Calculations with PET-OMAD-S in UPET 0.3.1 were carried out for 10 crystals of space group I4_1md. The table gives the resulting density and mean nearest-neighbour distance. The mean atomic mass is derived from the formula alone and does not come from the calculations.

```
crystal,density (g/cm³),mean nearest-neighbour distance (Å),mean atomic mass (u)
NbAs,8.1,2.6041,83.91
NbP,6.6,2.5187,61.94
NbN,8.3,2.2117,53.46
TiMoN,7.4,2.0257,52.61
SiPbO4,7.5,1.8172,49.88
Al2TeS2,3.3,2.3364,49.14
WSiO4,8.1,1.7993,45.99
TiSnO4,5.7,1.9641,38.43
PdF4,4.7,1.8902,36.48
MgZnF4,4.1,2.0043,27.61
```

Of the crystals in the table, NbAs has the largest mean nearest-neighbour distance (2.6041 Å) and WSiO4 the smallest (1.7993 Å). Crystals with a higher mean atomic mass tend to have a larger mean nearest-neighbour distance as well. The tendency does not hold for SiPbO4 and MgZnF4. Although the mean atomic mass of SiPbO4 is higher (49.88 u, compared with 27.61 u), its mean nearest-neighbour distance of 1.8172 Å is smaller than the 2.0043 Å of MgZnF4. The same departure is seen for TiMoN relative to Al2TeS2. Although TiMoN has the higher mean atomic mass (52.61 u against 49.14 u for Al2TeS2), its mean nearest-neighbour distance, 2.0257 Å, is smaller than that of Al2TeS2, which is 2.3364 Å.